## Table of band gap, effective hole mass and effective electron mass for crystals that contain strontium

I ran LAK calculations in VASP for 9 crystals that contain strontium. The table gives their band gap, effective hole mass and effective electron mass. Before these calculations, the structures were relaxed with r2SCAN. The mean atomic mass is simply taken from the composition.

\begin{tabular}{lrrrrr}
\hline
crystal & structure & band gap (eV) & hole mass (mₑ) & electron mass (mₑ) & mean atomic mass (u) \\
\hline
Sr3AlAs3 & Cmce & 1.5 & 0.588 & 0.6 & 73.52 \\
BaSrPt2O6 & P-6m2 & 2.2 & 1.921 & 0.9 & 71.11 \\
BaSr2Ti3O9 & P-3m1 & 2.4 & 1.186 & 0.6 & 40.01 \\
SrTiO3 & cubic perovskite & 2.4 & 1.185 & 0.6 & 36.70 \\
BaSrZrTiO6 & Pmmm & 2.9 & 1.419 & 0.7 & 46.00 \\
SrLi2Ta2O7 & I4/mmm & 2.9 & 1.545 & 0.5 & 47.95 \\
SrZrAl2O6 & I-42m & 3.3 & 1.034 & 1.2 & 32.88 \\
SrHf2Si6PbO18 & P312 & 4.6 & 1.982 & 1.4 & 39.58 \\
SrHfSi3O9 & P-6c2 & 5.2 & 2.846 & 0.5 & 35.31 \\
\hline
\end{tabular}

In this set, the effective electron mass doesn't follow the mean atomic mass in any clear direction. The mean atomic mass hardly differs between BaSr2Ti3O9 and SrHf2Si6PbO18 (40.01 u and 39.58 u). The effective electron mass does: 0.6 mₑ for BaSr2Ti3O9, 1.4 mₑ for SrHf2Si6PbO18.